### Crystals of two elements, effective hole mass and band gap

The numbers in this table are calculated, not measured: effective hole mass and band gap for 9 crystals of two elements, from TASK runs in GPAW. The crystal structures were relaxed beforehand with PBEsol. The mean atomic mass is not a calculated result. It follows directly from the formula.

```
crystal               hole mass (mₑ)  band gap (eV)  mean atomic mass (u)
BAs (zinc blende)              0.192            1.6                    43
GaAs (zinc blende)             0.154            1.6                    72
Li3As (P6_3/mmc)               0.622            1.7                    24
CsAu (CsCl type)               0.248            2.5                   165
GaN (wurtzite)                 0.463            3.1                    42
CaSe (rock salt)               0.478            3.3                    60
SrS (rock salt)                0.630            3.9                    60
Ga2O3 (C2/m)                   3.055            3.9                    37
Na2Se (antifluorite)           1.262            4.6                    42
```

Of all crystals in the table, Ga2O3 has the largest effective hole mass (3.055 mₑ) and GaAs the smallest effective hole mass (0.154 mₑ). There is a general tendency for a larger effective hole mass to come with a larger band gap. Li3As and GaN don't fit this. The effective hole mass of Li3As is larger (0.622 mₑ vs. 0.463 mₑ), but its band gap of 1.7 eV is smaller than the 3.1 eV of GaN.